# Data memo: maximum atomic spin moment, gap between filled and empty levels, change in volume per atom and distance to the site's neighbours of silicon-doped crystals that contain oxygen

Calculations with r2SCAN in the unnamed code gave the maximum atomic spin moment, gap between filled and empty levels, change in volume per atom and distance to the site's neighbours shown below for 8 silicon-doped crystals that contain oxygen.

```
crystal    crystal structure                      defect  max. spin moment of an atom (μB)  gap between filled and empty levels (eV)  change in volume (%)  mean distance to neighbours (Å)
Ba3ZnN2O              P4/mmm  Si-doped, cell of 28 atoms                             0.174                                     0.000                  4.96                            2.165
KPH2O4                  Fdd2  Si-doped, cell of 32 atoms                             0.380                                     0.587                  2.67                            1.632
Na3InP2O8               C2/m  Si-doped, cell of 56 atoms                             0.583                                     0.611                  0.65                            1.626
VCr2AlO6                  R3  Si-doped, cell of 40 atoms                             2.482                                     0.000                 −0.18                            1.818
KNa2AsO4               I-42m  Si-doped, cell of 32 atoms                             0.197                                     0.000                 −0.49                            1.634
LiNbO3                   R3c  Si-doped, cell of 40 atoms                             0.267                                     0.065                 −0.60                            1.813
WO3                   P4/nmm  Si-doped, cell of 32 atoms                             1.074                                     0.000                 −3.66                            1.765
MoO3                  P2_1/c  Si-doped, cell of 32 atoms                             0.747                                     0.547                 −3.67                            1.751
```

With a distance to the site's neighbours of 1.632 Å for Si-doped KPH2O4 and 1.634 Å for Si-doped KNa2AsO4, the two are almost equal in distance to the site's neighbours. Their gap between filled and empty levels, at 0.587 eV and 0.000 eV, is not. Crystals with a larger distance to the site's neighbours mostly have a smaller gap between filled and empty levels. Si-doped LiNbO3 departs from the tendency relative to Si-doped KNa2AsO4: a larger distance to the site's neighbours (1.813 Å against 1.634 Å) with a larger gap between filled and empty levels (0.065 eV against 0.000 eV).